### Summary of net spin moment per atom and band gap across crystals that contain fluorine

For 10 crystals that contain fluorine, the table lists net spin moment per atom and band gap. These are calculated values, obtained with HSE06 in VASP 6.6.1. The structures had already been relaxed with PBEsol before any of these calculations. Unlike the other values, the mean atomic mass does not depend on the calculations, only on the formula.

```
crystal,mean atomic mass (u),net moment per atom (μB),band gap (eV)
MgNiF4 (Cmmm),26.50,0.3,6.19
MnCrN2F2 (Cmm2),28.82,0.8,0.00
MnNF (Cmmm),29.31,1.0,0.00
CrF2 (P2_1/c),30.00,1.3,3.72
NiF2 (rutile),32.23,0.0,5.98
RbFeF4 (P4/mmm),36.22,0.0,4.77
Rb2MnF6 (Fm-3m),37.76,0.3,5.59
InCoF4 (P-43m),41.62,0.3,0.00
CsKMnF4 (I4mm),43.28,0.7,4.32
CsMnF3 (cubic perovskite),48.97,0.0,6.17
```

Broadly, the larger the net spin moment per atom, the smaller the band gap, though the rule is not strict. Take MgNiF4 and RbFeF4, which do not fit: the net spin moment per atom of MgNiF4 is larger (0.3 μB, against 0.0 μB for RbFeF4), whilst its band gap is larger (6.19 eV, against 4.77 eV). The same happens with CrF2 and MnCrN2F2. CrF2 has the larger net spin moment per atom, at 1.3 μB compared with 0.8 μB, and yet its band gap is larger, at 3.72 eV compared with 0.00 eV for MnCrN2F2.